**Table of maximum atomic spin moment and density of states near the Fermi level for films with (001) faces**

We computed the maximum atomic spin moment and density of states near the Fermi level of 9 films with (001) faces at the r2SCAN level in the unnamed code, and the table gathers the values. Structural relaxation was carried out separately, with PBEsol, ahead of these calculations.

\begin{tabular}{lrrrr}
\hline
crystal & crystal structure & film & max. spin moment of an atom (μB) & DOS within 0.2 eV of the Fermi level (states/eV per atom) \\
\hline
Ni2Pt(001) & Immm & 7.7 Å & 1.0 & 0.9 \\
Al2Co3Ag(001) & – & 12 Å, Ag at the surface & 1.7 & 0.7 \\
CoCu(001) & P2/m & 18.2 Å & 1.9 & 0.5 \\
Co4Ru(001) & C2/m & 10.5 Å & 2.0 & 0.9 \\
FeGe(001) & P2\_13 & 6.9 Å & 2.4 & 0.6 \\
Fe2Si(001) & I4/mmm & 17.6 Å & 2.6 & 0.7 \\
FeCo4Ru(001) & – & 8 Å, Ru at the surface & 2.8 & 0.9 \\
Fe(001) & – & 14 Å, Fe at the surface & 2.9 & 0.8 \\
MnSi(001) & P2\_13 & 8.9 Å & 3.0 & 0.6 \\
\hline
\end{tabular}

Comparing the density of states near the Fermi level with the maximum atomic spin moment, no clear trend emerges across these crystals. The 4 crystals that contain iron have a mean maximum atomic spin moment of 2.7 μB, compared with 1.9 μB for the rest. The maximum atomic spin moment ranges from 1.0 μB for Ni2Pt(001) to 3.0 μB for MnSi(001).